Each row is one of 9 point defects in crystals that contain cadmium. The columns give distance to the site's neighbours and change in volume per atom. Every value was calculated with SevenNet-l3i5, using SevenNet.

```
crystal    crystal structure                      defect  mean distance to neighbours (Å)  change in volume (%)
ZnCd5Se5S                 Cm                      20% Au                             2.64                -1.861
CdSnAs2                I-42d  Ga-doped, cell of 32 atoms                             2.52                -1.365
CdTe             zinc blende  Fe-doped, cell of 32 atoms                             2.72                -1.170
Y2CdSe4             I4_1/amd   S-doped, cell of 28 atoms                             2.73                -0.848
CdSe                wurtzite  Mn-doped, cell of 36 atoms                             2.58                -0.830
ZnCd3O4                P-43m  Cu-doped, cell of 32 atoms                             2.02                -0.127
MgCdS2                  P3m1  In-doped, cell of 36 atoms                             2.51                 0.296
Al2CdS4               spinel                    6.25% Mg                             2.58                 0.491
CdCu2SnS4              I-42m  Bi-doped, cell of 32 atoms                             2.65                 1.420
```

There is no clear pattern between the distance to the site's neighbours and the change in volume per atom in this data. Ga-doped CdSnAs2 and In-doped MgCdS2 have nearly the same distance to the site's neighbours: 2.52 Å and 2.51 Å. Their changes in volume per atom differ clearly: -1.365 % and 0.296 %.